**On the mean nearest-neighbour distance, density and band gap of crystals of space group P6_3/mmc that contain zinc**

For 6 crystals of space group P6_3/mmc that contain zinc, the mean nearest-neighbour distance, density and band gap were calculated with r2SCAN, using VASP 6.6.1. The results are collected in the following table.

```
crystal  mean nearest-neighbour distance (Å)  density (g/cm³)  band gap (eV)
ZnS                                    2.279              4.1            1.9
ZnO                                    1.977              5.9            1.5
ZnSe                                   2.397              5.2            0.8
MgZn2                                  2.691              5.4            0.0
LiZn3                                  2.662              6.1            0.0
ZnAg3                                  2.831              9.8            0.0
```

As a tendency, the mean nearest-neighbour distance decreased across the table as the band gap increased. One exception was ZnS: its band gap was larger than that of ZnO (1.9 eV against 1.5 eV), yet its mean nearest-neighbour distance, 2.279 Å, was larger than the 1.977 Å of ZnO. No consistent rise or fall of the band gap appeared in the series ZnO 1.5 eV, ZnS 1.9 eV, ZnSe 0.8 eV, although only one element changed, down its group.